We run VASP 6.6.1 with PBEsol on 9 point defects in crystals that contain indium and report their calculated maximum shift of a host atom, maximum gap near the Fermi level and outward shift of the neighbours in the table.

```
crystal    crystal structure                                                     defect  max. shift of a host atom (Å)  max. gap near the Fermi level (eV)  mean outward shift of neighbours (Å)
GaInN2                  P3m1                  N vacancy (site 3 of 6), cell of 35 atoms                           0.15                               0.402                                  0.01
AlIn2N3                   Cm                  N vacancy (site 6 of 6), cell of 35 atoms                           0.33                               1.220                                  0.07
InAlSb2                P-4m2                        Al-on-In antisite, cell of 32 atoms                           0.12                               0.536                                 -0.12
GaInCu2O4               P2/m  O vacancy (next to 1 Cu, 1 Ga and 2 In), cell of 31 atoms                           0.47                               1.250                                 -0.15
AlIn4AsP4                R3m           Al-on-P antisite (site 1 of 4), cell of 30 atoms                           0.15                               0.311                                  0.11
Y2Sc2InN5                R3m           Y-on-Sc antisite (site 1 of 2), cell of 30 atoms                           0.08                               0.534                                  0.07
InAs             zinc blende                               As vacancy, cell of 31 atoms                           0.30                               0.345                                 -0.30
In3AsP2                I-4m2                         P-on-As antisite, cell of 30 atoms                           0.06                               0.254                                 -0.06
AlInCdO4                 R3m                        In-on-Al antisite, cell of 28 atoms                           0.32                               0.976                                  0.19
```

Crystals with a larger maximum shift of a host atom mostly have a larger maximum gap near the Fermi level as well. The As vacancy in InAs and the Al-on-In antisite in InAlSb2 run against this tendency: the As vacancy in InAs has the larger maximum shift of a host atom of the two (0.30 Å against 0.12 Å), yet its maximum gap near the Fermi level, 0.345 eV, is smaller than that of the Al-on-In antisite in InAlSb2, 0.536 eV. The Al-on-P antisite in AlIn4AsP4 and the Y-on-Sc antisite in Y2Sc2InN5 likewise break the pattern. The Al-on-P antisite in AlIn4AsP4 shows the larger maximum shift of a host atom, 0.15 Å compared with 0.08 Å, but its maximum gap near the Fermi level is smaller, at 0.311 eV compared with 0.534 eV for the Y-on-Sc antisite in Y2Sc2InN5. The 3 crystals that contain arsenic have a mean maximum gap near the Fermi level of 0.303 eV, the others one of 0.820 eV.